All 6 sheets that contain germanium in the table were run with LDA in GPAW, and the columns give electron affinity, minimum direct gap and ionisation energy. All calculations start from structures already relaxed with rVV10.

```
crystal            form  electron affinity (eV)  minimum direct gap (eV)  ionisation energy (eV)
GeSe           4 layers                    4.06                    0.908                     5.0
Al2Ge2Se5  single layer                    5.42                    0.971                     5.6
Ge2SeS         4 layers                    3.90                    1.121                     5.0
GeS            2 layers                    3.75                    1.512                     5.2
Ge3SnI8        3 layers                    3.93                    1.864                     5.7
GeSnF4         2 layers                    2.89                    3.949                     6.6
```

In general, a higher ionisation energy comes with a larger minimum direct gap in this table. Against the tendency, Al2Ge2Se5 and Ge2SeS stand the other way round in minimum direct gap: Al2Ge2Se5 has the higher ionisation energy (5.6 eV vs. 5.0 eV), but a minimum direct gap of 0.971 eV, which is smaller than 1.121 eV. GeSnF4 has the largest minimum direct gap here (3.949 eV), and GeSe the smallest (0.908 eV). The 3 crystals that contain selenium have a mean minimum direct gap of 1.000 eV, the others one of 2.442 eV.